**Crystals of space group P4/mmm and their computed c-axis product of resistivity and mean free path and basal-plane Drude plasma energy**

This table covers 9 crystals of space group P4/mmm. The columns give c-axis product of resistivity and mean free path and basal-plane Drude plasma energy, calculated with PBEsol using Quantum ESPRESSO.

```
crystal   c-axis product of resistivity and mean free path (×10⁻¹⁶ Ω m²)  basal-plane Drude plasma energy (eV)
Al3Co2Ag                                                          11.189                                  4.12
Al2CoRh                                                           16.082                                  4.23
Ti2GaCu                                                           20.099                                  4.49
Al2NiRh                                                           10.113                                  5.35
Al3CuRu2                                                          22.845                                  5.69
HfVB2                                                              9.089                                  5.84
Co3Pd                                                              8.189                                  6.90
Al2NiCu                                                           10.148                                  7.00
TaMo3                                                              7.106                                  7.79
```

Where the c-axis product of resistivity and mean free path is larger, the basal-plane Drude plasma energy is usually lower. One exception involves Al3CuRu2 and Al3Co2Ag. Of the two, Al3CuRu2 has the larger c-axis product of resistivity and mean free path, 22.845 ×10⁻¹⁶ Ω m² to 11.189 ×10⁻¹⁶ Ω m². Its basal-plane Drude plasma energy, at 5.69 eV, is higher than the 4.12 eV of Al3Co2Ag. Al2NiRh and Al2NiCu have nearly the same c-axis product of resistivity and mean free path, 10.113 ×10⁻¹⁶ Ω m² and 10.148 ×10⁻¹⁶ Ω m². Their basal-plane Drude plasma energy differs clearly: 5.35 eV against 7.00 eV. The basal-plane Drude plasma energy ranges from 4.12 eV for Al3Co2Ag to 7.79 eV for TaMo3.